Computed maximum atomic spin moment, volume per atom and formation energy for crystals of space group P2_1

The table lists the maximum atomic spin moment, volume per atom and formation energy of 10 crystals of space group P2_1, calculated with PBEsol in VASP. The column of mean atomic mass is fixed by the composition and does not depend on the calculations.

| crystal | max. spin moment of an atom (μB) | volume per atom (Å³) | mean atomic mass (u) | formation energy (eV/atom) |
|---|---|---|---|---|
| FeCoSn2 | 1.4 | 15.35 | 88 | 0.06 |
| InFe2P | 1.4 | 13.54 | 64 | −0.09 |
| GaFe2P | 1.1 | 11.38 | 53 | −0.40 |
| NbMnSi2 | 1.1 | 13.61 | 51 | −0.42 |
| FeMoSi2 | 0.3 | 12.58 | 52 | −0.44 |
| CrFeSi2 | 0.4 | 11.25 | 41 | −0.49 |
| CoRuSi2 | 0.6 | 11.87 | 54 | −0.67 |
| FeCoSi2 | 0.7 | 10.69 | 43 | −0.68 |
| Al2CoPt | 0.5 | 13.21 | 77 | −0.73 |
| TiVO4 | 0.9 | 10.97 | 27 | −2.77 |

Ordered by volume per atom, the crystals fall roughly into the same order of formation energy. One departure from this trend concerns Al2CoPt and GaFe2P. Although the volume per atom of Al2CoPt is larger (13.21 Å³ versus 11.38 Å³), its formation energy is lower (−0.73 eV/atom versus −0.40 eV/atom). Averaged over the 6 crystals that contain iron, the formation energy is −0.34 eV/atom, against −1.15 eV/atom for the rest.